For 16 point defects in crystals that contain silicon we collect here the distance to the site's neighbours and change in volume per atom, obtained from calculations with SevenNet-0 in SevenNet.

```
crystal     crystal structure                                                               defect  mean distance to neighbours (Å)  change in volume (%)
SiGe5N8                   I-4                                                               20% Bi                             2.11                 9.598
SiC                     I-4m2  Bi-doped, +0.5% biaxial strain in the (001) plane, cell of 32 atoms                             2.19                 3.033
Si2GeN4                    Pm                                           Sb-doped, cell of 28 atoms                             1.99                 2.695
SiGe                     Iba2                                                               25% As                             2.53                 1.984
MoSiC2                    R3m                                           Ga-doped, cell of 28 atoms                             2.03                 1.441
CoSi2                fluorite                                           As-doped, cell of 24 atoms                             2.36                 1.291
Si3N4                   I-43d                                                              6.25% C                             1.77                 1.155
ZrNi2Si2               I4/mmm                                                               10% Ga                             2.36                 0.947
ThOsSi3                  I4mm                                                             6.67% Ge                             2.65                 0.836
Ta2Si                  I4/mcm                                           Ge-doped, cell of 24 atoms                             2.66                 0.617
Co3NiSi8               I4/mmm                                           Cu-doped, cell of 48 atoms                             2.43                 0.447
PdPt3Si3Ge                 Pm                                                             8.33% Al                             2.64                 0.333
Si                       R-3m                       6.25% P, −2% biaxial strain in the (111) plane                             2.36                -0.441
SiGe2Sn3N8                 Pm                                                              16.7% V                             1.84                -2.211
Si2N2O                 Cmc2_1                                            B-doped, cell of 30 atoms                             1.57                -2.406
Si2Ge3Sn                I-4m2                                                              16.7% C                             1.96               -11.360
```

In this set, no crystal exceeds SiGe5N8 with 20% Bi in change in volume per atom (9.598 %), and none falls below Si2Ge3Sn with 16.7% C (-11.360 %). In this table, the change in volume per atom and the distance to the site's neighbours show no clear relation to each other.